With AM05 in SIESTA 5.4.2, the minimum direct gap, surface energy and ionisation energy were calculated for 8 films with (001) faces, and the table collects the results.

| crystal | crystal structure | film | minimum direct gap (eV) | surface energy (J/m²) | ionisation energy (eV) |
|---|---|---|---|---|---|
| Ta2ZnO6(001) | P4_2/mnm | 4.6 Å | 0.71 | 2.679 | 7.87 |
| ZrHfO4(001) | P2_1 | 10.5 Å | 2.78 | 2.573 | 3.50 |
| YNbO4(001) | P2/c | 7.9 Å | 3.57 | 0.959 | 6.92 |
| MgS(001) | rock salt | 15.5 Å | 2.97 | 0.501 | 5.29 |
| AgAsO2(001) | C2 | 12.6 Å | 2.45 | 0.316 | 5.04 |
| PbF2(001) | Pnma | 15.7 Å | 4.59 | 0.239 | 6.27 |
| RbReO4(001) | I4_1/a | 9.7 Å | 4.24 | 0.124 | 7.33 |
| NaBr(001) | rock salt | 11.9 Å | 4.47 | 0.124 | 6.19 |

At the extremes of ionisation energy stand Ta2ZnO6(001) with 7.87 eV and ZrHfO4(001) with 3.50 eV. The ionisation energy does not follow the minimum direct gap in any clear way here.